Minimum direct gaps across a set of crystals that contain tin

FLEUR was used with WC to calculate minimum direct gaps. The calculations cover 15 crystals that contain tin. The table below gives the results. The structures used here come from a prior relaxation with r2SCAN. The chemical formula alone gives the mean atomic mass. It is listed for reference, not as a calculated result.

| crystal | minimum direct gap (eV) | mean atomic mass (u) |
|---|---|---|
| SnC (wurtzite) | 0.872 | 65 |
| SnS (Pnma) | 1.120 | 75 |
| BaSn2PbO6 (Amm2) | 1.668 | 68 |
| GaAuSnS4 (I-4) | 0.833 | 73 |
| BaSn2PbO6 (P4/mmm) | 1.776 | 68 |
| NaLaSn2O6 (P4/mmm) | 2.240 | 50 |
| SrCdSn2P4 (I-4) | 0.214 | 70 |
| Ca2TiSnO6 (P4/mmm) | 2.455 | 34 |
| Li2MgSnS4 (Pc) | 2.480 | 36 |
| CsSnBr3 (cubic perovskite) | 0.428 | 98 |
| SnClF (P4/nmm) | 2.723 | 58 |
| SrTi2SnO6 (P4/mmm) | 1.636 | 40 |
| GaAgSnS4 (I-4) | 1.438 | 61 |
| KSnSb (P6_3mc) | 0.394 | 93 |
| SnS2 (Fd-3m) | 1.207 | 61 |

- Crystals with a higher mean atomic mass mostly have a smaller minimum direct gap.
- BaSn2PbO6 (Amm2) and SnS2 are an example of an exception. Although the mean atomic mass of BaSn2PbO6 (Amm2) is higher, at 68 u against 61 u, its minimum direct gap is larger, at 1.668 eV against 1.207 eV.
- The minimum direct gap is largest for SnClF (2.723 eV) and smallest for SrCdSn2P4 (0.214 eV).
- Of the crystals in the table, 5 contain oxygen. Their mean minimum direct gap is 1.955 eV. For the rest the mean is 1.171 eV.

These calculations do not show whether all of the crystals can be made. Some of them exist only on paper.